None of the numbers in this table were measured. They are the band gaps of 8 crystals that contain nitrogen, computed with TPSS in VASP. A note on structures. These were relaxed with PBEsol before the calculations here. The mean atomic mass is listed for reference. It was not computed. It is fixed by the formula.

| crystal | structure | band gap (eV) | mean atomic mass (u) |
|---|---|---|---|
| Si3N4 | P31c | 4.748 | 20.04 |
| Sc2AlGaN4 | P3m1 | 2.744 | 30.33 |
| AlGa7N8 | P3m1 | 2.041 | 39.19 |
| Ga2InN3 | P3m1 | 0.419 | 49.38 |
| Zr4Nb2C3N3 | P-3m1 | 0.000 | 52.40 |
| B2SbN | R3m | 0.000 | 39.35 |
| Ti2CN | P4/mmm | 0.000 | 30.44 |
| NbCrCN | P4/mmm | 0.000 | 42.73 |

Compare two groups. Group one: the 3 crystals that contain carbon, with a mean band gap of 0.000 eV. Group two: the rest, with 1.990 eV. The band gap and the mean atomic mass tend to move in opposite directions in this table. A crystal with a larger band gap will most often have a lower mean atomic mass. A few may break the pattern. Not every pair follows the trend. For Ga2InN3 the band gap is 0.419 eV and the mean atomic mass is 49.38 u. For Ti2CN they are 0.000 eV and 30.44 u. So Ga2InN3 has the larger band gap, but its mean atomic mass is higher.